Results for crystals that contain zinc: minimum optical phonon frequency and Young's modulus

The table below holds the minimum optical phonon frequency and Young's modulus of 9 crystals that contain zinc, obtained from PET-OMAD-S calculations performed in UPET 0.3.1.

| crystal | min. optical phonon at Γ (cm⁻¹) | Young's modulus (GPa) |
|---|---|---|
| ZnCdW2O8 (P2) | 70.78 | 107.3 |
| Ca2ZnP2 (I4/mmm) | 69.88 | 43.6 |
| ZnHg3S4 (Cm) | 21.47 | 48.4 |
| ZnCO3 (R-3c) | 141.74 | 151.1 |
| MgZnCdTe3 (P6_3mc) | 18.35 | 39.1 |
| ZnS (P6_3mc) | 55.92 | 89.4 |
| ZnSnAsP (R3m) | 45.37 | 73.1 |
| RbZnF3 (cubic perovskite) | 115.59 | 97.9 |
| ZnSe2C2 (Pc) | 95.32 | 100.4 |

In most cases, the minimum optical phonon frequency is higher where the Young's modulus is higher. The trend does not hold for ZnCdW2O8 and RbZnF3. Although the Young's modulus of ZnCdW2O8 is higher (107.3 GPa versus 97.9 GPa), its minimum optical phonon frequency, 70.78 cm⁻¹, is lower than that of RbZnF3, 115.59 cm⁻¹. The highest minimum optical phonon frequency belongs to ZnCO3 (141.74 cm⁻¹), the lowest to MgZnCdTe3 (18.35 cm⁻¹). Not all of these crystals are known to be synthesisable, and calculations alone cannot settle the question. Some exist only on paper.